Calculated surface energy and mean nearest-neighbour distance of films with (0001) faces

In the table, 19 films with (0001) faces appear with their surface energy and mean nearest-neighbour distance. Each value was calculated with MACE-MPA-0 in MACE 0.3.16.

```
crystal        crystal structure    film  surface energy (J/m²)  mean nearest-neighbour distance (Å)
InCu3O2(0001)               R-3m  13.1 Å                   0.06                                1.943
Mg3Sn(0001)             P6_3/mmc  10.3 Å                   0.46                                3.139
La2O3(0001)                P-3m1  18.5 Å                   0.66                                2.436
Gd2O3(0001)                P-3m1  11.7 Å                   0.79                                2.320
Pr2O3(0001)                P-3m1   6.0 Å                   0.81                                2.424
Ga3Pt2(0001)               P-3m1  15.6 Å                   0.93                                2.582
Lu2S3(0001)                 R-3c   6.0 Å                   0.94                                2.519
Ga2O3(0001)                 R-3c  11.2 Å                   0.99                                1.903
GaInO3(0001)                 R-3   9.5 Å                   1.16                                2.005
Mn3Sn(0001)             P6_3/mmc   6.4 Å                   1.22                                2.670
Pt4B(0001)                  R-3m  15.8 Å                   1.23                                2.267
Zr(0001)                     hcp  12.8 Å                   1.46                                3.115
Pd2Pt(0001)                P-3m1  13.5 Å                   1.47                                2.790
TaGe2(0001)               P6_222   6.8 Å                   1.51                                2.699
Mn3Ge(0001)             P6_3/mmc   6.2 Å                   1.58                                2.553
Ge3N4(0001)               P6_3/m   6.2 Å                   1.68                                1.794
TiNi3(0001)             P6_3/mmc  14.6 Å                   1.94                                2.502
WMo2(0001)             CdI2 type   8.2 Å                   3.33                                2.621
W4Mo(0001)                  R-3m  13.6 Å                   3.92                                2.680
```

Sorting the crystals by mean nearest-neighbour distance left their surface energy values in no recognisable order. Taking only the 6 crystals that contain oxygen, we obtained a mean surface energy of 0.74 J/m², compared with 1.67 J/m² for all others. Although their mean nearest-neighbour distances were close (2.699 Å for TaGe2(0001), 2.680 Å for W4Mo(0001)), the surface energies differed clearly: 1.51 J/m² against 3.92 J/m².